The table below collects the band gap, mean nearest-neighbour distance, maximum zone-centre phonon frequency without LO shift and minimum optical phonon frequency of 15 crystals of three elements, all of which were calculated at the PBE+D3(BJ) level with CP2K.

| crystal | band gap (eV) | mean nearest-neighbour distance (Å) | max. phonon at Γ, no LO shift (cm⁻¹) | min. optical phonon at Γ (cm⁻¹) |
|---|---|---|---|---|
| Ag2HgBi (F-43m) | 0.000 | 3.062 | 83 | 57 |
| RbPb2I5 (I4/mcm) | 1.950 | 3.286 | 111 | 25 |
| RbAgBr2 (P-3m1) | 2.073 | 3.051 | 117 | 53 |
| K3BrCl2 (I4/mmm) | 4.736 | 3.149 | 150 | 40 |
| RbAgCl2 (P-3m1) | 2.439 | 2.927 | 179 | 51 |
| GeSn2Se6 (C2/m) | 0.000 | 2.653 | 251 | 46 |
| LiAgO (half-Heusler) | 0.000 | 2.305 | 260 | 103 |
| In2TeS2 (I4/mmm) | 0.000 | 2.830 | 278 | 46 |
| In4As3P (P-43m) | 0.000 | 2.610 | 295 | 40 |
| In5As4P (I-4) | 0.000 | 2.612 | 304 | 57 |
| Ga4PN3 (P-43m) | 0.000 | 2.048 | 554 | 161 |
| KBiO3 (R-3c) | 0.194 | 2.257 | 587 | 76 |
| LiBiO3 (R-3c) | 0.470 | 1.947 | 594 | -180 |
| GaBP2 (P-4m2) | 0.253 | 2.100 | 678 | -82 |
| GeSn5N8 (Pm) | 0.238 | 1.998 | 776 | -101 |

Of the crystals in the table, GeSn5N8 has the highest maximum zone-centre phonon frequency without LO shift, at 776 cm⁻¹, while Ag2HgBi has the lowest, at 83 cm⁻¹. On the whole, the maximum zone-centre phonon frequency without LO shift and the mean nearest-neighbour distance move in opposite directions: where the maximum zone-centre phonon frequency without LO shift is higher, the mean nearest-neighbour distance is usually smaller. A counterexample is provided by In5As4P, whose maximum zone-centre phonon frequency without LO shift is higher than that of LiAgO (304 cm⁻¹ against 260 cm⁻¹) while its mean nearest-neighbour distance is larger (2.612 Å against 2.305 Å). The 3 crystals that contain rubidium have a mean maximum zone-centre phonon frequency without LO shift of 136 cm⁻¹, compared with 401 cm⁻¹ for the remainder.

In the table of phonon frequencies, negative values denote imaginary frequencies, and their presence indicates that the structure is not stable in this form.